The table covers 10 crystals of space group R3m. Their minimum direct gaps were obtained from calculations with LDA in VASP 6.6.1. The crystal structures had been relaxed beforehand with PBEsol. The mean atomic mass is not a result of the calculations. It follows from the formula.

| crystal | minimum direct gap (eV) | mean atomic mass (u) |
|---|---|---|
| GeSe | 0.29 | 75.8 |
| MgPb3Te2Se2 | 0.49 | 132.4 |
| GaAlAs2 | 0.68 | 61.6 |
| ScGaHgO4 | 0.96 | 54.2 |
| HfSiC2 | 1.17 | 57.6 |
| Ti2NiPtGe2 | 1.20 | 82.5 |
| Y2Al2InN5 | 1.21 | 41.7 |
| AlInP2 | 1.46 | 50.9 |
| LiZn5O3F5 | 1.82 | 34.1 |
| ScZnInO4 | 1.84 | 41.3 |

Where the minimum direct gap is larger, the mean atomic mass is usually lower. Ti2NiPtGe2 has a larger minimum direct gap than GaAlAs2, 1.20 eV against 0.68 eV, but a higher mean atomic mass, 82.5 u against 61.6 u. This runs against the trend. The minimum direct gap of Ti2NiPtGe2 (1.20 eV) is close to that of Y2Al2InN5 (1.21 eV). Their mean atomic masses, 82.5 u and 41.7 u, are not. Of the entries, 3 contain oxygen. Their mean minimum direct gap is 1.54 eV, compared with 0.93 eV for the remainder.